Below are the volume per atom, density and formation energy of 12 crystals of four elements. They were calculated with VASP, using PBEsol. Mean atomic masses were taken from the formulas and did not come from the calculations.

| crystal | volume per atom (Å³) | density (g/cm³) | mean atomic mass (u) | formation energy (eV/atom) |
|---|---|---|---|---|
| CsNaTa2O6 (Amm2) | 13.1 | 7.78 | 61.38 | −2.616 |
| ZrHfPb2O6 (Imm2) | 14.3 | 9.08 | 78.01 | −2.613 |
| LaFe3B4O12 (R32) | 10.2 | 4.40 | 27.08 | −2.147 |
| KLiMn3O6 (C2) | 11.6 | 3.98 | 27.90 | −1.753 |
| K2CrAgBr6 (Fm-3m) | 28.6 | 4.17 | 71.75 | −1.163 |
| ZnCoPt2O4 (P2/m) | 10.7 | 11.27 | 72.31 | −0.906 |
| Hf3Ti3Al6C10 (P-3m1) | 11.1 | 6.52 | 43.69 | −0.571 |
| HfTi6TaSi8 (Pmm2) | 14.7 | 6.17 | 54.46 | −0.561 |
| Nb2Ge2BiSb (P4mm) | 19.3 | 9.50 | 110.30 | −0.299 |
| Hg4TeSeS2 (Pmm2) | 28.5 | 7.81 | 134.13 | −0.154 |
| MgSiAsP (R3m) | 22.2 | 2.96 | 39.57 | −0.104 |
| Ga2InSb2N (I-4m2) | 23.3 | 6.08 | 85.30 | 0.194 |

The calculated density was highest for ZnCoPt2O4 (11.27 g/cm³) and lowest for MgSiAsP (2.96 g/cm³). As a tendency, the density was higher for crystals with a higher mean atomic mass.

One exception was K2CrAgBr6: its mean atomic mass was higher than that of Hf3Ti3Al6C10 (71.75 u against 43.69 u), yet its density was lower (4.17 g/cm³ against 6.52 g/cm³). K2CrAgBr6 had heavier atoms than Hf3Ti3Al6C10, yet it was less dense. The reason was the volume per atom, which was 28.6 Å³ for K2CrAgBr6 and 11.1 Å³ for Hf3Ti3Al6C10. Hg4TeSeS2 and ZnCoPt2O4 formed a further exception: Hg4TeSeS2 had the higher mean atomic mass of the two (134.13 u against 72.31 u), yet its density of 7.81 g/cm³ was lower than the 11.27 g/cm³ of ZnCoPt2O4. Although its atoms were heavier, Hg4TeSeS2 was the less dense of the two because they took up more room, with a volume per atom of 28.5 Å³ against 10.7 Å³ for ZnCoPt2O4. The mean atomic mass of K2CrAgBr6 (71.75 u) was close to that of ZnCoPt2O4 (72.31 u). Their density, however, was clearly different, at 4.17 g/cm³ and 11.27 g/cm³.